Results for crystals that contain sodium: mean nearest-neighbour distance, band gap, formation energy and effective hole mass

Calculations with vdW-DF-C09 in SIESTA 5.4.2 give the mean nearest-neighbour distance, band gap, formation energy and effective hole mass of 9 crystals that contain sodium. The table collects the results.

| crystal | mean nearest-neighbour distance (Å) | band gap (eV) | formation energy (eV/atom) | hole mass (mₑ) |
|---|---|---|---|---|
| NaGaSe2 (R-3m) | 2.7266 | 0.57 | -0.82 | 0.5 |
| Na2NbBiO6 (R3) | 2.0638 | 0.81 | -2.03 | 6.3 |
| BaNa2SiTe4 (I-42m) | 2.7889 | 1.03 | -0.89 | 0.7 |
| NaScTi2O6 (P4/mmm) | 2.0499 | 1.41 | -3.11 | 1.1 |
| Na2NbSbO6 (R-3) | 2.0565 | 2.14 | -2.25 | 3.3 |
| BaNa2SiSe4 (I-42m) | 2.5662 | 2.44 | -1.26 | 1.0 |
| BaNa2SiS4 (I-42m) | 2.4318 | 2.91 | -1.55 | 1.2 |
| NaN3 (R-3m) | 1.5253 | 3.74 | -0.40 | 2.0 |
| NaCNO (R3m) | 1.5200 | 4.43 | -1.09 | 2.3 |

Among these crystals, the band gap of NaCNO is largest, namely 4.43 eV. That of NaGaSe2 is smallest, namely 0.57 eV. Crystals with a larger mean nearest-neighbour distance tend to have a smaller band gap. The rule is not strict. BaNa2SiS4 is an exception. Its mean nearest-neighbour distance is larger than that of NaScTi2O6 (2.4318 Å against 2.0499 Å). Yet its band gap, 2.91 eV, is larger than that of NaScTi2O6, 1.41 eV. The same holds for BaNa2SiSe4 and Na2NbBiO6. The mean nearest-neighbour distance of BaNa2SiSe4 is 2.5662 Å, and that of Na2NbBiO6 is 2.0638 Å. Thus BaNa2SiSe4 has the larger mean nearest-neighbour distance. Its band gap of 2.44 eV is nevertheless larger than the 0.81 eV of Na2NbBiO6. Going down the group in the series BaNa2SiS4 2.91 eV, BaNa2SiSe4 2.44 eV, BaNa2SiTe4 1.03 eV, the band gap falls steadily.